### Lattice parameter a and density of states near the Fermi level of crystals of space group P-3m1 that contain silver

For 6 crystals of space group P-3m1 that contain silver, the lattice parameter a and density of states near the Fermi level were calculated with optB86b-vdW using VASP 6.6.1, and the results are collected below. The mean atomic mass needs no calculation, since the formula alone fixes it.

```json
[
  {"crystal": "Ag3Sb", "a (Å)": 3.12, "DOS within 0.2 eV of the Fermi level (states/eV per atom)": 0.316, "mean atomic mass (u)": 111.34},
  {"crystal": "AgPdSn2", "a (Å)": 4.19, "DOS within 0.2 eV of the Fermi level (states/eV per atom)": 0.365, "mean atomic mass (u)": 112.93},
  {"crystal": "InAg3", "a (Å)": 3.02, "DOS within 0.2 eV of the Fermi level (states/eV per atom)": 0.302, "mean atomic mass (u)": 109.61},
  {"crystal": "AgPtSn2", "a (Å)": 4.21, "DOS within 0.2 eV of the Fermi level (states/eV per atom)": 0.387, "mean atomic mass (u)": 135.09},
  {"crystal": "GaAg3", "a (Å)": 2.92, "DOS within 0.2 eV of the Fermi level (states/eV per atom)": 0.286, "mean atomic mass (u)": 98.33},
  {"crystal": "Ag3Sn", "a (Å)": 3.10, "DOS within 0.2 eV of the Fermi level (states/eV per atom)": 0.299, "mean atomic mass (u)": 110.58}
]
```

If you rank the crystals by mean atomic mass, you get the same ranking as by lattice parameter a, with no exceptions. The lattice parameter a ranges from 2.92 Å for GaAg3 up to 4.21 Å for AgPtSn2. Splitting the table helps here: 3 crystals contain tin, with a mean lattice parameter a of 3.83 Å, against 3.02 Å for the others.